For 7 films with (110) faces, the electron affinity, minimum direct gap and ionisation energy were computed with revTPSS using VASP, and the results are collected in the following table. These calculations start from structures relaxed with a different method, PBE.

```
crystal	crystal structure	film	electron affinity (eV)	minimum direct gap (eV)	ionisation energy (eV)
InN(110)	zinc blende	3.6 Å	4.222	1.210	5.43
MgSnP2(110)	I-42d	4.2 Å	4.091	1.690	5.75
PbSe(110)	rock salt	8.8 Å	3.480	1.308	4.72
SiGe(110)	zinc blende	7.9 Å, H-capped	3.436	1.246	4.68
HfC(110)	zinc blende	14.3 Å	2.865	0.441	3.10
MgCO3(110)	Pnma	7.0 Å	2.410	4.129	6.50
BaSrCl2F2(110)	Imma	8.6 Å	1.088	5.452	6.54
```

The ionisation energies range from 3.10 eV for HfC(110) to 6.54 eV for BaSrCl2F2(110). In general, the ionisation energy is higher where the minimum direct gap is larger. A counterexample is PbSe(110), whose minimum direct gap (1.308 eV) is larger than that of InN(110) (1.210 eV) but whose ionisation energy (4.72 eV) is lower than the value for InN(110) (5.43 eV).